### Computed density of states near the Fermi level and work function across films with (100) faces

We report the density of states near the Fermi level and work function of 13 films with (100) faces. The values were obtained from PBE calculations in GPAW. The crystal structures had been relaxed beforehand with a different method, LDA.

| crystal | crystal structure | film | DOS within 0.2 eV of the Fermi level (states/eV per atom) | work function (eV) |
|---|---|---|---|---|
| WMoSi4(100) | Cmmm | 6.7 Å | 0.619 | 4.24 |
| YAg2(100) | I4/mmm | 9.1 Å | 0.600 | 3.50 |
| VO2(100) | – | 11 Å, O at the surface | 0.649 | 5.69 |
| Al6CuIrMo(100) | I4mm | 6.0 Å | 0.552 | 4.33 |
| PtIrGe2(100) | Pmn2_1 | 9.1 Å | 0.490 | 4.76 |
| Ti3MoN2(100) | Imm2 | 8.2 Å | 0.743 | 3.54 |
| Ag2PdSn(100) | Pmmn | 9.2 Å | 0.367 | 4.60 |
| YB4(100) | P4/mbm | 3.5 Å | 0.339 | 3.48 |
| ZrTiN(100) | Pmn2_1 | 4.7 Å | 0.985 | 3.33 |
| TiIrO4(100) | Cmmm | 12.7 Å | 0.442 | 5.79 |
| W3Mo2(100) | C2/m | 6.4 Å | 0.975 | 4.33 |
| Al2CoRu(100) | P2_1 | 9.3 Å | 1.230 | 4.44 |
| Mn2Fe3(100) | – | 10 Å, Mn at the surface | 1.601 | 4.43 |

We find no clear link between the density of states near the Fermi level and the work function in this set.